### Comparing crystals that contain gallium by densities of states near the Fermi level

None of the numbers below were measured. The densities of states near the Fermi level of these 8 crystals that contain gallium were calculated with RPBE in GPAW 26.7.0. For the geometry, an earlier relaxation with PBEsol was used. The mean atomic mass is not a calculated result. It follows directly from each crystal's formula.

```
crystal,structure,mean atomic mass (u),DOS within 0.2 eV of the Fermi level (states/eV per atom)
GaAu4Pb,R3,177,0.35
Ta3Ga2,P4/mbm,136,0.31
Na6ZnGa2,C2/m,38,0.39
Ga2InSb2As,P3m1,95,0.07
AlGaAsN,P3m1,46,0.10
Zr3Ga2,P4/mbm,83,1.08
AlGa2Sb2P,P3m1,73,0.04
GaBSbN,R3m,54,0.12
```

Sorting the crystals by mean atomic mass does not bring any clear order to their densities of states near the Fermi level. On average, the density of states near the Fermi level is 0.08 states/eV per atom for the 3 crystals that contain antimony and 0.45 states/eV per atom for the others.